### Results on effective hole mass and effective electron mass for sheets that contain oxygen

Calculations with r2SCAN+D3(BJ) in GPAW have now been completed for 6 sheets that contain oxygen, and the table presents the resulting effective hole mass and effective electron mass.

```
crystal          form  hole mass (mₑ)  electron mass (mₑ)
BiClO    single layer             0.8               0.288
ZnSn5O6  single layer             2.4               1.489
PtO2         4 layers             2.0               0.907
SnO2     single layer             3.5               0.348
SbPO4    single layer             1.3               2.211
ScHO2    single layer             0.8               0.838
```

The values of effective electron mass and effective hole mass do not appear to be related in any systematic way here. At the upper end of the range, SbPO4 reaches an effective electron mass of 2.211 mₑ. At the lower end stands BiClO, with 0.288 mₑ.